### Table of longitudinal speed of sound and Drude plasma energy for crystals that contain iridium

GPAW was used with PBEsol to calculate the longitudinal speed of sound and Drude plasma energy of 7 crystals that contain iridium. The table gives the results.

| crystal | structure | longitudinal speed of sound (km/s) | Drude plasma energy (eV) |
|---|---|---|---|
| Ta2IrW | P4/mmm | 4.610 | 5.11 |
| LiIn2Ir | Heusler | 4.089 | 6.94 |
| ZrIr3 | Cu3Au type | 5.348 | 6.25 |
| TaCuIr2 | P4/mmm | 5.029 | 3.58 |
| TaIr | P4/mmm | 4.825 | 7.65 |
| LiAl2Ir | Heusler | 5.499 | 7.08 |
| CuIr | WC type | 4.938 | 6.12 |

TaIr has the highest Drude plasma energy in the table, at 7.65 eV. TaCuIr2 has the lowest, at 3.58 eV. Knowing the longitudinal speed of sound of a crystal in this table says little about its Drude plasma energy. Averaged over the 3 crystals that contain tantalum, the Drude plasma energy is 5.45 eV. Averaged over the others, it is 6.60 eV.